I ran HSE06 calculations in VASP 6.6.1 for 14 crystals of space group Amm2 that contain oxygen, and the table collects their mean nearest-neighbour distance and density. The mean atomic mass is not a calculated result. It follows from the formula.

| crystal | mean nearest-neighbour distance (Å) | mean atomic mass (u) | density (g/cm³) |
|---|---|---|---|
| ZnSiO3 | 1.70 | 28.29 | 3.586 |
| ZnGeO3 | 1.80 | 37.20 | 4.294 |
| Li8SiSnO8 | 1.84 | 18.35 | 3.140 |
| Li8GeSnO8 | 1.88 | 20.83 | 3.457 |
| Li8TiSnO8 | 1.91 | 19.45 | 3.174 |
| Li8ZrSnO8 | 1.95 | 21.86 | 3.446 |
| ZnSnO3 | 1.96 | 46.42 | 4.583 |
| AlIn3O4 | 2.01 | 54.43 | 5.400 |
| BaSrNi2O4 | 2.06 | 50.79 | 5.650 |
| Ba3SnO4 | 2.42 | 74.34 | 6.127 |
| Ba3CdO4 | 2.46 | 73.55 | 6.087 |
| Ba3PbO4 | 2.51 | 85.40 | 6.910 |
| Ca8Bi3AsO2 | 2.67 | 75.32 | 4.841 |
| Ca8Bi3SbO2 | 2.72 | 78.67 | 4.941 |

Where the mean atomic mass is higher, the mean nearest-neighbour distance is usually larger too. ZnSiO3 does not fit the trend. Compared with Li8TiSnO8, its mean atomic mass is higher (28.29 u against 19.45 u), while its mean nearest-neighbour distance is smaller (1.70 Å against 1.91 Å).

I find a steady rise in mean nearest-neighbour distance along ZnSiO3 1.70 Å, ZnGeO3 1.80 Å, ZnSnO3 1.96 Å, as one element moves down its group. Of all entries, Ca8Bi3SbO2 has the largest mean nearest-neighbour distance, at 2.72 Å, and ZnSiO3 has the smallest, at 1.70 Å.